Density and minimum optical phonon frequency of crystals that contain niobium

Each row gives one of 9 crystals that contain niobium, with the density and minimum optical phonon frequency calculated with PW91 in SIESTA.

```
crystal     structure  density (g/cm³)  min. optical phonon at Γ (cm⁻¹)
KNbO3             R3m              4.5                           178.87
NbMoN2          P-6m2              8.6                           155.95
NbRu6Mo        P4/mmm             11.3                           127.10
TiNbO4           Cmmm              5.0                           115.98
TaNbBi2          Imm2             12.1                            77.52
Sr2TiNbSe6     P4/mmm              5.0                           -34.52
Li2TaNbO6         R-3              5.8                           -98.51
Sr2NbSnO6      P4/mmm              5.7                          -116.92
NbRuO4           Cmmm              6.2                          -144.55
```

TaNbBi2 has the highest density in the table (12.1 g/cm³). The lowest belongs to KNbO3 (4.5 g/cm³). Sorting the table by density leaves the minimum optical phonon frequency without a clear pattern. Crystals that contain oxygen, 5 in number, average 5.4 g/cm³ in density. The remaining ones average 9.2 g/cm³. Negative entries in the phonon table stand for imaginary frequencies. An imaginary frequency indicates that the structure, as given, is not stable.